**Lattice parameter a and minimum direct gap of crystals with the half-Heusler structure that contain antimony**

Below are 6 crystals with the half-Heusler structure that contain antimony. The lattice parameter a and minimum direct gap in the table come from LDA calculations run in ABINIT 10.8.3.

```
crystal  a (Å)  minimum direct gap (eV)
TiCoSb    5.77                    1.845
NbFeSb    5.85                    1.246
ScNiSb    5.97                    1.314
ZrCoSb    5.98                    1.782
TaRuSb    6.08                    1.781
YNiSb     6.21                    1.316
```

The lattice parameter a ranges from 5.77 Å for TiCoSb up to 6.21 Å for YNiSb. Sorting by minimum direct gap does not put the lattice parameter a in any recognizable order.